Calculated electron affinity, ionisation energy and minimum direct gap for films that contain nitrogen

For 8 films that contain nitrogen, electron affinity, ionisation energy and minimum direct gap as calculated with PBE using VASP.

| crystal | crystal structure | film | electron affinity (eV) | ionisation energy (eV) | minimum direct gap (eV) |
|---|---|---|---|---|---|
| YScN2(010) | C2/m | 6.7 Å | 2.069 | 3.062 | 1.1 |
| La4S3N2(100) | Pnnm | 13.6 Å | 2.499 | 2.950 | 0.9 |
| TaNO(010) | P2_1/c | 10.1 Å | 2.594 | 3.248 | 0.7 |
| BN(11-20) | wurtzite | 7.7 Å | 2.660 | 6.626 | 4.2 |
| Ti2N2O(010) | Cmc2_1 | 6.1 Å | 2.759 | 4.812 | 2.1 |
| AlGa2N3(11-20) | P3m1 | 8.0 Å | 3.983 | 5.569 | 1.6 |
| B2PN(11-20) | R3m | 8.7 Å | 4.582 | 4.847 | 1.0 |
| GaInN2(010) | Pmc2_1 | 11.8 Å | 4.620 | 5.092 | 0.5 |

Crystals with a larger electron affinity mostly have a higher ionisation energy. B2PN(11-20) and BN(11-20) go against this. B2PN(11-20) has the larger electron affinity (4.582 eV against 2.660 eV) but a lower ionisation energy (4.847 eV against 6.626 eV). The highest ionisation energy belongs to BN(11-20) at 6.626 eV, the lowest ionisation energy to La4S3N2(100) at 2.950 eV.